**Crystals of three elements compared by volume per atom and elastic constant C12**

This table collects 8 crystals of three elements together with their volume per atom and elastic constant C12. The values come from calculations with PET-OMat-S, run in UPET.

| crystal | structure | volume per atom (Å³) | C12 (GPa) |
|---|---|---|---|
| CuAgBr2 | R3m | 26.779 | 25.62 |
| Ga2NiPt | P4/mmm | 13.873 | 149.50 |
| TiMoSi | P-62m | 15.162 | 143.78 |
| ScAgS2 | R3m | 21.128 | 40.18 |
| FeCoSi | P-3m1 | 10.887 | 156.08 |
| CoSnO3 | R3c | 11.655 | 131.97 |
| ZrSn3Se8 | R-3m | 27.767 | 18.38 |
| TiAl2Ru3 | P-3m1 | 13.939 | 137.32 |

The elastic constant C12 runs from 18.38 GPa for ZrSn3Se8 up to 156.08 GPa for FeCoSi. There is a tendency here: a higher elastic constant C12 usually goes along with a smaller volume per atom. Here is one case that does not fit: the elastic constant C12 is 143.78 GPa for TiMoSi and 131.97 GPa for CoSnO3, while the volume per atom is 15.162 Å³ for TiMoSi and 11.655 Å³ for CoSnO3, so TiMoSi has the larger volume per atom of the two.